# Effective electron mass and band gap for crystals that contain gallium

Calculated values (GLLB-SC, GPAW) of the effective electron mass and band gap are listed for 6 crystals that contain gallium. The geometries used here come from a relaxation with r2SCAN+rVV10. The column of mean atomic mass is derived from the formula alone.

\begin{tabular}{lrrrr}
\hline
crystal & structure & electron mass (mₑ) & mean atomic mass (u) & band gap (eV) \\
\hline
GaB2N3 & Amm2 & 0.6 & 22.2 & 5.990 \\
Ga2SeS & P-6m2 & 0.2 & 62.6 & 2.139 \\
Ga2BN3 & Amm2 & 0.4 & 32.0 & 4.161 \\
GaBN2 & P-62m & 0.5 & 27.1 & 4.875 \\
GaN & P6\_3/mmc & 0.2 & 41.9 & 3.061 \\
Ga5BN6 & P-62m & 0.3 & 37.0 & 3.409 \\
\hline
\end{tabular}

Band gap and mean atomic mass put the crystals in opposite orders throughout.